Lattice parameter a, linear thermal expansion coefficient at 300 K and Grüneisen parameter computed for crystals of space group Pm-3m that contain carbon

I calculated the lattice parameter a, linear thermal expansion coefficient at 300 K and Grüneisen parameter of 8 crystals of space group Pm-3m that contain carbon with PET-OMAD-S, using UPET, and the values are collected in the table below.

| crystal | a (Å) | linear thermal expansion at 300 K (×10⁻⁶/K) | Grüneisen parameter at 300 K |
|---|---|---|---|
| Ti3TaC4 | 4.332 | 6.99 | 1.90 |
| Ti3NbC4 | 4.336 | 7.49 | 1.96 |
| TaNb3C4 | 4.449 | 7.64 | 2.26 |
| Sc3TlC | 4.499 | 7.88 | 1.18 |
| Hf3TiC4 | 4.546 | 6.60 | 1.73 |
| Hf3NbC4 | 4.564 | 6.24 | 1.76 |
| Zr3NbC4 | 4.607 | 6.86 | 1.83 |
| Zr3HfC4 | 4.655 | 4.61 | 1.24 |

Where the lattice parameter a is larger, the linear thermal expansion coefficient at 300 K is mostly smaller. Compare Sc3TlC with Ti3TaC4. The lattice parameter a of Sc3TlC is 4.499 Å, that of Ti3TaC4 4.332 Å, but the linear thermal expansion coefficient at 300 K of Sc3TlC, 7.88 ×10⁻⁶/K, is larger than that of Ti3TaC4, 6.99 ×10⁻⁶/K. The spread in lattice parameter a is set by Zr3HfC4, at 4.655 Å, and Ti3TaC4, at 4.332 Å.